# The mean nearest-neighbour distance and density of states near the Fermi level of sheets that contain carbon

For 6 sheets that contain carbon, the following table gives the mean nearest-neighbour distance and density of states near the Fermi level as calculated with PBE in CP2K.

| crystal | mean nearest-neighbour distance (Å) | DOS within 0.2 eV of the Fermi level (states/eV per atom) |
|---|---|---|
| Y2CIBrN | 2.195 | 0.180 |
| Nb2CO2 | 2.125 | 0.203 |
| La2CIBrN | 2.305 | 0.227 |
| Y2C2IBr | 2.218 | 0.302 |
| Sc4CCl4O | 2.399 | 0.319 |
| V2CO2 | 1.978 | 0.350 |

No crystal here goes above the density of states near the Fermi level of V2CO2, which is 0.350 states/eV per atom, or below that of Y2CIBrN, which is 0.180 states/eV per atom. For these crystals, the mean nearest-neighbour distance and the density of states near the Fermi level appear to vary independently of each other.